# Results for crystals that contain aluminium: density and mean nearest-neighbour distance

This table gathers calculated values of the density and mean nearest-neighbour distance for 12 crystals that contain aluminium. All of them come from PBEsol calculations run in VASP 6.6.1.

```
crystal              density (g/cm³)  mean nearest-neighbour distance (Å)
CrAl2N3 (Pmmn)                   4.9                                2.014
Al2Ga2InP5 (I-4m2)               3.6                                2.383
YAlInN3 (P4mm)                   6.3                                2.139
Al4GaInSb6 (P3m1)                4.7                                2.674
ScAlGaN3 (I4mm)                  5.2                                2.030
Al4GaAsP4 (I-4)                  3.0                                2.375
Zn3Al2GaIn3O12 (Cm)              5.9                                1.954
AlIn2SbP2 (P-3m1)                5.8                                2.697
YScAlN3 (Cm)                     4.9                                2.123
Al3GaP4 (Cm)                     2.8                                2.362
ScAlSi2O7 (C2)                   3.5                                1.698
Al3Ni2Cu (Pm)                    5.7                                2.453
```

The density gives little indication of the mean nearest-neighbour distance here, since the two do not follow each other in any clear way.